Values of surface energy and mean nearest-neighbour distance were computed with MACE-MPA-0+D3(BJ) in MACE 0.3.16 for 15 films that contain cadmium. They are listed below.

| crystal | crystal structure | film | surface energy (J/m²) | mean nearest-neighbour distance (Å) |
|---|---|---|---|---|
| HgCdSe2(11-20) | P3m1 | 4.4 Å | 0.31 | 2.6130 |
| Mg2ZnCdO4(11-20) | P3m1 | 8.3 Å | 1.26 | 1.9747 |
| MgZnCdTe3(10-10) | P6_3mc | 3.9 Å | 0.33 | 2.6861 |
| CdSnO3(001) | C2/m | 7.2 Å | 1.17 | 2.0701 |
| CdHgTeSe(11-20) | R3m | 4.6 Å | 0.28 | 2.6655 |
| Cd4Te2SeS(010) | Cm | 11.0 Å | 0.35 | 2.6249 |
| CdO(10-10) | wurtzite | 12.6 Å | 0.92 | 2.1714 |
| CdTe(110) | zinc blende | 7.0 Å | 0.34 | 2.7983 |
| CdSiN2(11-20) | R3m | 9.5 Å | 0.72 | 1.8352 |
| MgCdSeS(11-20) | P3m1 | 8.3 Å | 0.54 | 2.4657 |
| Ga4CdSb4S(11-20) | R3m | 8.6 Å | 0.59 | 2.5609 |
| Mg5CdO6(100) | C2/m | 4.6 Å | 2.67 | 2.0773 |
| CdBiS2Br(100) | C2/m | 6.6 Å | 0.63 | 2.6022 |
| CdSb(010) | Pbca | 8.3 Å | 0.58 | 2.8016 |
| Be4CdSe5(100) | I-4m2 | 7.4 Å | 0.61 | 2.2311 |

The surface energy is highest for Mg5CdO6(100) (2.67 J/m²) and lowest for CdHgTeSe(11-20) (0.28 J/m²). A higher surface energy usually goes together with a smaller mean nearest-neighbour distance in this table. One exception is CdSb(010). Its surface energy is higher than that of HgCdSe2(11-20) (0.58 J/m² against 0.31 J/m²), but its mean nearest-neighbour distance, 2.8016 Å, is larger than that of HgCdSe2(11-20), 2.6130 Å. For the 4 crystals that contain oxygen, the mean surface energy is 1.50 J/m². The rest have a mean of 0.48 J/m².